# Minimum direct gaps of crystals that contain zinc

Calculated values of the minimum direct gaps follow for 10 crystals that contain zinc. The method is r2SCAN+D3(BJ), and the program is GPAW 26.7.0. The geometries come from an earlier relaxation with PBEsol. The mean atomic mass is not a calculated result. It follows from the formula.

\begin{tabular}{lrrr}
\hline
crystal & structure & mean atomic mass (u) & minimum direct gap (eV) \\
\hline
ZnCdTeSe & P3m1 & 96.1 & 1.26 \\
MgZnTe2 & P-4m2 & 86.2 & 2.18 \\
Zn2TeSe & P-4m2 & 84.3 & 1.53 \\
ZnCdSe2 & P3m1 & 83.9 & 1.27 \\
Zn2Be2Te3S & Cm & 70.5 & 1.75 \\
ZnCdO2 & P-4m2 & 52.4 & 0.34 \\
MgZnS2 & R3m & 38.5 & 3.07 \\
ZnGeO3 & R3c & 37.2 & 2.23 \\
MgZn2O3 & I4/mmm & 33.8 & 3.47 \\
MgZnO2 & P-4m2 & 30.4 & 2.52 \\
\hline
\end{tabular}

The largest minimum direct gap belongs to MgZn2O3 (3.47 eV), the smallest minimum direct gap to ZnCdO2 (0.34 eV). Crystals with a higher mean atomic mass mostly have a smaller minimum direct gap. MgZnTe2 and ZnCdO2 run against this tendency. MgZnTe2 has the higher mean atomic mass, 86.2 u against 52.4 u, but its minimum direct gap, 2.18 eV, is larger than the 0.34 eV of ZnCdO2. The 3 crystals that contain cadmium have a mean minimum direct gap of 0.96 eV. The others have a mean of 2.39 eV.